The following 21 crystals of space group P6/mmm are listed with their mean nearest-neighbour distance and density of states near the Fermi level, as calculated in GPAW 26.7.0 with PBEsol. The column of mean atomic mass follows directly from each formula.

```
crystal    mean nearest-neighbour distance (Å)  DOS within 0.2 eV of the Fermi level (states/eV per atom)  mean atomic mass (u)
ScC2                                    1.8762                                                        0.3                  23.0
VB2                                     1.9108                                                        0.4                  24.2
MnB2                                    1.8941                                                        0.3                  25.5
AgC6                                    1.6863                                                        0.1                  25.7
Li2Zn                                   2.5562                                                        0.4                  26.4
ScP2                                    2.5193                                                        0.5                  35.6
NbMoB4                                  1.9844                                                        0.4                  38.7
WB2                                     1.9605                                                        0.5                  68.5
HfCo3P2                                 2.3306                                                        0.9                  69.5
Li2Pt                                   2.4918                                                        0.2                  69.7
LiAg2                                   2.6969                                                        0.3                  74.2
Sc2Hf2Al3                               2.8056                                                        0.8                  75.4
WSi2                                    2.5151                                                        0.4                  80.0
LuRu3B2                                 2.3029                                                        0.6                  83.3
NiSn                                    2.6052                                                        0.6                  88.7
CuSn                                    2.6965                                                        0.4                  91.1
BaGa2                                   2.8862                                                        0.7                  92.3
LaGa3Pd2                                2.7221                                                        0.4                  93.5
SnSb                                    3.0441                                                        0.5                 120.2
ZnBi2                                   3.1673                                                        0.5                 161.1
Ta                                      2.7025                                                        1.0                 180.9
```

Mean nearest-neighbour distance ranges from 1.6863 Å for AgC6 to 3.1673 Å for ZnBi2. As a tendency, mean nearest-neighbour distance is larger in crystals whose mean atomic mass is higher. LuRu3B2 and Li2Zn depart from this. The mean atomic mass of LuRu3B2 is higher (83.3 u against 26.4 u), but its mean nearest-neighbour distance is smaller (2.3029 Å against 2.5562 Å).